Distance to the site's neighbours and change in volume per atom, calculated with r2SCAN+D3(BJ) in the unnamed plane-wave code, for 15 point defects in crystals that contain zirconium. Values are below.

| crystal | crystal structure | defect | mean distance to neighbours (Å) | change in volume (%) |
|---|---|---|---|---|
| Zr3Te2 | I4/mmm | I-doped, cell of 25 atoms | 3.003 | 0.4 |
| Zr2SN2 | P6_3/mmc | 25% As | 3.135 | 1.6 |
| ZrMoN2 | P-6m2 | B-doped, cell of 36 atoms | 2.285 | 0.5 |
| Zr3HfO8 | P-4m2 | Nb-doped, cell of 48 atoms | 2.004 | -0.3 |
| Zr2HfTe2Se2S2 | C2 | Sb-doped, cell of 27 atoms | 2.815 | -0.6 |
| ZrSO | P4/nmm | Lu-doped, cell of 24 atoms | 2.252 | 1.1 |
| ZrS2 | CdI2 type | P-doped, cell of 27 atoms | 2.585 | -1.4 |
| ZrTe2 | CdI2 type | Sb-doped, cell of 27 atoms | 2.886 | -1.2 |
| ZrZnN2 | P3m1 | P-doped, cell of 36 atoms | 2.464 | 2.6 |
| Ba2ZrTiO6 | Fm-3m | Cl-doped, cell of 40 atoms | 2.348 | 3.2 |
| Zr2TeSe2S | P3m1 | I-doped, cell of 48 atoms | 2.981 | -0.3 |
| ZrHf2Se4S2 | Cm | As-doped, cell of 27 atoms | 2.654 | -1.3 |
| Zr3Se4S2 | P-3m1 | P-doped, cell of 36 atoms | 2.559 | -0.9 |
| SrZrTeO6 | P312 | Ta-doped, cell of 54 atoms | 2.002 | -0.1 |
| ZrTiSe4 | P2/m | 25% Bi | 3.006 | 5.3 |

Largest value of distance to the site's neighbours is for Zr2SN2 with 25% As (3.135 Å). Smallest is for Ta-doped SrZrTeO6 (2.002 Å). In this table, distance to the site's neighbours does not track change in volume per atom in any visible way. 4 crystals contain oxygen. Their mean distance to the site's neighbours is 2.151 Å. The others average 2.761 Å.